Values of minimum direct gap and electron affinity in films that contain chlorine

For 12 films that contain chlorine, the minimum direct gap and electron affinity were calculated with PBEsol in GPAW 26.7.0 and are given below. Structure relaxation was done separately, with PBE, before these calculations.

```
crystal	crystal structure	film	minimum direct gap (eV)	electron affinity (eV)
Cd2P3Cl(001)	C2/c	11.3 Å	0.30	4.98
CsRbPtCl6(110)	F-43m	3.7 Å	2.20	4.26
CuCl(10-10)	wurtzite	13.3 Å	0.93	3.88
Tl2Ag2AsCl(100)	Pmn2_1	9.2 Å	0.64	3.83
TlCl(001)	rock salt	16.3 Å	2.53	2.97
Li4BrCl3(10-10)	–	14 Å, Br at the surface	4.72	2.11
LiCl(10-10)	–	14 Å, Cl at the surface	5.69	1.82
LiYNCl(11-20)	R3m	3.5 Å	2.11	1.63
KCl(110)	CsCl type	8.1 Å	4.13	1.42
Li4Cl3F(10-10)	–	14 Å, F at the surface	5.70	1.34
Li2BrCl(110)	P4/mmm	5.3 Å	5.70	1.21
CsClO3(100)	Pmn2_1	6.6 Å	5.40	1.05
```

Crystals with a larger minimum direct gap tend to have a smaller electron affinity. CsRbPtCl6(110) and Tl2Ag2AsCl(100) do not follow this: CsRbPtCl6(110) has the larger minimum direct gap (2.20 eV against 0.64 eV), but its electron affinity is larger (4.26 eV against 3.83 eV). TlCl(001) versus LiYNCl(11-20) is a further counterexample: the minimum direct gap is larger for TlCl(001) (2.53 eV against 2.11 eV), whereas the electron affinity is larger for TlCl(001) (2.97 eV against 1.63 eV). Crystals that contain lithium, 5 in total, average 1.62 eV in electron affinity. The remaining crystals average 3.20 eV. Of all entries, the electron affinity is largest for Cd2P3Cl(001), at 4.98 eV, and smallest for CsClO3(100), at 1.05 eV.